The table below gives calculated volume per atom, formation energy and density for 8 crystals that contain germanium, obtained with r2SCAN as implemented in GPAW 26.7.0. The column giving mean atomic mass is obtained from each formula and is not an outcome of the calculations.

| crystal | structure | volume per atom (Å³) | formation energy (eV/atom) | mean atomic mass (u) | density (g/cm³) |
|---|---|---|---|---|---|
| Si5Ge3C4 | Pm | 13.6 | 0.584 | 33.9 | 4.1 |
| GeSnPb2 | P3m1 | 34.9 | 0.187 | 151.4 | 7.2 |
| Ge4SnC | P2_1 | 20.0 | 0.312 | 70.2 | 5.8 |
| Cu2Ge | antifluorite | 14.9 | 0.150 | 66.6 | 7.4 |
| GeSn14C | F-43m | 31.5 | 0.230 | 109.2 | 5.8 |
| Si7Ge | R3 | 18.6 | 0.200 | 33.7 | 3.0 |
| Si4GeSnC4 | P3m1 | 13.2 | 0.229 | 35.2 | 4.4 |
| TiGe2SnO6 | Fm-3m | 12.1 | −1.580 | 40.8 | 5.6 |

At 7.4 g/cm³, the density of Cu2Ge is the highest in the table, whereas that of Si7Ge, at 3.0 g/cm³, is the lowest. There is a broad tendency for a higher mean atomic mass to go with a higher density. One counter-example is GeSn14C, whose mean atomic mass of 109.2 u is higher than the 66.6 u of Cu2Ge. Even so, its density is lower, at 5.8 g/cm³ compared with 7.4 g/cm³. GeSn14C is less dense than Cu2Ge although its atoms are heavier, because they take up more room: 31.5 Å³ per atom against 14.9 Å³. Splitting the table, the 3 crystals that contain silicon average 3.8 g/cm³ in density, and the remainder 6.4 g/cm³.